Point defects in crystals that contain hafnium: maximum atomic spin moment and maximum gap near the Fermi level

Listed here are 10 point defects in crystals that contain hafnium together with their maximum atomic spin moment and maximum gap near the Fermi level, each calculated with PBE in CP2K 2026.2. The geometries were not relaxed in these calculations but taken from an earlier relaxation with r2SCAN.

```
crystal     crystal structure                                      defect  max. spin moment of an atom (μB)  max. gap near the Fermi level (eV)
Zr2HfTiO8                C222                  Sb-doped, cell of 36 atoms                             0.372                                 2.5
Ba2HfTiO6               Fm-3m                   V-doped, cell of 40 atoms                             1.020                                 1.5
HfSn3O8                  Pmmm                  Ga-doped, cell of 24 atoms                             0.137                                 1.7
ZrHfO4                 I4_1/a                   Y-doped, cell of 24 atoms                             0.129                                 4.3
Hf2NiPtGe2              P-4m2         Pt-on-Hf antisite, cell of 24 atoms                             0.000                                 0.4
ZrHf3O8                 P-42m  Hf vacancy (site 2 of 2), cell of 23 atoms                             0.801                                 2.7
HfGe2SnO8                 I-4  Ge vacancy (site 1 of 2), cell of 23 atoms                             0.816                                 1.8
HfS2                    I-42d                  Al-doped, cell of 30 atoms                             0.195                                 2.2
Mg2Hf3O8               P6_3mc  Mg vacancy (4-fold site), cell of 25 atoms                             0.652                                 3.8
ZrHfGe2O8                 I-4  Ge vacancy (site 1 of 2), cell of 23 atoms                             0.795                                 3.1
```

Within this set, the maximum gap near the Fermi level shows no evident dependence on the maximum atomic spin moment. Of the crystals in the table, Y-doped ZrHfO4 has the largest maximum gap near the Fermi level (4.3 eV) and the Pt-on-Hf antisite in Hf2NiPtGe2 the smallest (0.4 eV).